Below are 10 crystals of four elements with their effective hole mass, effective electron mass, mean nearest-neighbour distance and minimum direct gap. All values come from r2SCAN calculations run in VASP.

```
crystal               hole mass (mₑ)  electron mass (mₑ)  mean nearest-neighbour distance (Å)  minimum direct gap (eV)
HfMoN2O2 (C2/m)                  1.8                0.79                                 1.91                     1.26
Ca8Bi3AsO2 (Amm2)                0.3                0.26                                 2.67                     1.60
AlGa4P4N (R3m)                   0.3                0.17                                 2.23                     0.61
NbVAg2O6 (Fm-3m)                 1.6                0.36                                 2.06                     0.61
HfSnPb2O6 (P4mm)                 0.7                0.34                                 2.14                     3.10
MgPb2SeS2 (I4/mmm)               0.4                0.28                                 2.71                     1.58
LaHfNO2 (I2_12_12_1)             1.2                0.67                                 2.17                     3.11
LuScIn2N4 (P2/m)                 0.4                0.25                                 2.31                     2.44
YSc4BN6 (P2/m)                   0.4                0.26                                 2.12                     0.64
Zn3CdTe2S2 (Cmm2)                0.3                0.15                                 2.47                     1.16
```

Sorting by mean nearest-neighbour distance roughly reverses the order by effective hole mass: a larger mean nearest-neighbour distance mostly goes with a smaller effective hole mass. Compare MgPb2SeS2 and AlGa4P4N: the mean nearest-neighbour distance of MgPb2SeS2 is larger (2.71 Å against 2.23 Å), while its effective hole mass of 0.4 mₑ is larger than the 0.3 mₑ of AlGa4P4N. The largest mean nearest-neighbour distance in the table belongs to MgPb2SeS2 (2.71 Å), the smallest to HfMoN2O2 (1.91 Å).